## Exercise on crystals that contain tin: minimum direct gaps

For this exercise we calculated the minimum direct gaps of 6 crystals that contain tin with r2SCAN+D3(BJ)-ATM, using the unnamed plane-wave code, and collected the results in the table. Keep in mind that the geometries come from a PBE+D3(BJ) relaxation carried out beforehand. No calculation is behind the mean atomic mass. The formula of each crystal determines it.

| crystal | structure | minimum direct gap (eV) | mean atomic mass (u) |
|---|---|---|---|
| ZnSnF6 | Pm | 2.575 | 37.26 |
| ZrSnSe4 | P-3m1 | 1.183 | 87.64 |
| Sn3Se2S4 | P-1 | 1.379 | 71.37 |
| Sn4Se5S3 | Cm | 1.039 | 80.49 |
| HfSnSe4 | P-3m1 | 1.270 | 102.18 |
| MgSn3O4 | Cm | 1.640 | 55.55 |

In most cases, the crystal with the larger minimum direct gap has the lower mean atomic mass. The tendency does not hold for HfSnSe4 and Sn4Se5S3. The minimum direct gap of HfSnSe4 is larger, 1.270 eV against 1.039 eV, but its mean atomic mass, 102.18 u, is higher than that of Sn4Se5S3, 80.49 u.